Niobium-doped crystals that contain sulfur: distance to the site's neighbours and change in volume per atom

This data set lists the distance to the site's neighbours and change in volume per atom of 14 niobium-doped crystals that contain sulfur, all calculated with PBE+D3(BJ) in VASP.

| crystal | crystal structure | defect | mean distance to neighbours (Å) | change in volume (%) |
|---|---|---|---|---|
| ZrHfS4 | C2/m | Nb-doped, cell of 36 atoms | 2.48 | −1.57 |
| TiSnSeS3 | P3m1 | Nb-doped, cell of 24 atoms | 2.47 | −1.06 |
| MoS2 | P6_3/mmc | Nb-doped, +1.5% biaxial strain in the (0001) plane, cell of 24 atoms | 2.43 | −0.96 |
| SnSeS | P3m1 | Nb-doped, cell of 24 atoms | 2.51 | −0.95 |
| Hf2SeS3 | P3m1 | Nb-doped, −1.5% biaxial strain in the (0001) plane, cell of 24 atoms | 2.50 | −0.58 |
| HfSeS | P2/m | Nb-doped, −3% biaxial strain in the (100) plane, cell of 24 atoms | 2.52 | −0.41 |
| HfSnS4 | P2/m | Nb-doped, +1.5% biaxial strain in the (100) plane, cell of 24 atoms | 2.49 | −0.38 |
| WMoTe2S2 | P-6m2 | Nb-doped, cell of 24 atoms | 2.47 | 0.06 |
| WMo3S8 | P-6m2 | Nb-doped, cell of 48 atoms | 2.43 | 0.10 |
| WMoTeS3 | P3m1 | Nb-doped, −1.5% biaxial strain in the (0001) plane, cell of 24 atoms | 2.59 | 0.11 |
| WMoS4 | P-6m2 | Nb-doped, cell of 24 atoms | 2.43 | 0.29 |
| TaW3Se4S4 | P3m1 | Nb-doped, cell of 36 atoms | 2.51 | 0.50 |
| WMoSeS3 | P3m1 | Nb-doped, cell of 36 atoms | 2.50 | 0.51 |
| TiSnS4 | P2/m | Nb-doped, cell of 24 atoms | 2.47 | 1.35 |

In this table, the change in volume per atom and the distance to the site's neighbours show no clear relation to each other.